### Calculated Debye temperature, volume per atom and density for crystals of space group Cm that contain oxygen

Below you will find Debye temperature, volume per atom and density of 8 crystals of space group Cm that contain oxygen. The numbers come from PBE calculations run in the unnamed plane-wave code.

| crystal | elastic Debye temperature (K) | volume per atom (Å³) | density (g/cm³) |
|---|---|---|---|
| ZrHf2SnO8 | 355 | 14.397 | 6.7 |
| Y2GeSnO7 | 383 | 15.340 | 4.7 |
| Zn2SiSnO6 | 390 | 12.400 | 5.0 |
| Mg2ZnCdO4 | 397 | 13.314 | 4.5 |
| HfGe2SnO8 | 446 | 12.540 | 6.3 |
| Na4SiGeO6 | 452 | 13.863 | 2.9 |
| Y2SiGeO7 | 486 | 13.899 | 4.2 |
| Al3InO6 | 614 | 10.884 | 4.5 |

Of all the crystals listed, Al3InO6 has the highest Debye temperature (614 K) and ZrHf2SnO8 the lowest (355 K). In most cases a higher density goes along with a lower Debye temperature. HfGe2SnO8 and Y2GeSnO7 are a case where it does not hold. HfGe2SnO8 has 6.3 g/cm³ for density and Y2GeSnO7 has 4.7 g/cm³, yet the Debye temperature of HfGe2SnO8 is higher, at 446 K against 383 K. Taking the 4 crystals that contain tin as one group, their mean Debye temperature is 394 K, while the rest of the table averages 487 K.